For each of 12 films that contain zirconium, the table gives the work function and density of states near the Fermi level as calculated with PBE in GPAW. The geometries used were relaxed with PBEsol in advance.

| crystal | crystal structure | film | work function (eV) | DOS within 0.2 eV of the Fermi level (states/eV per atom) |
|---|---|---|---|---|
| ScZrCu2(110) | P4/mmm | 4.5 Å | 3.53 | 1.4 |
| Zr2Fe(101) | I4/mcm | 10.4 Å | 3.73 | 1.2 |
| Zr2Ga(101) | I4/mcm | 10.5 Å | 3.60 | 1.0 |
| ZrCo2Si2(100) | I4/mmm | 7.4 Å | 4.54 | 1.0 |
| ZrWC2(11-20) | P-6m2 | 4.6 Å | 3.64 | 0.8 |
| MgZrGaRu(110) | F-43m | 6.8 Å | 3.96 | 0.7 |
| ZrTiSi2(010) | Pmn2_1 | 13.4 Å | 2.63 | 0.5 |
| ZrTiNbN3(010) | Imm2 | 4.4 Å | 2.71 | 0.5 |
| ZrSi2(001) | Fddd | 11.2 Å | 3.36 | 0.5 |
| ZrTiSi2Ge2(100) | C2 | 8.7 Å | 4.01 | 0.4 |
| ZrNiSi2(100) | Pmn2_1 | 9.6 Å | 4.04 | 0.4 |
| ZrWN2(11-20) | P-6m2 | 5.5 Å | 3.21 | 0.2 |

The highest density of states near the Fermi level belongs to ScZrCu2(110) and the lowest density of states near the Fermi level to ZrWN2(11-20). No clear link between the density of states near the Fermi level and the work function appears in these data.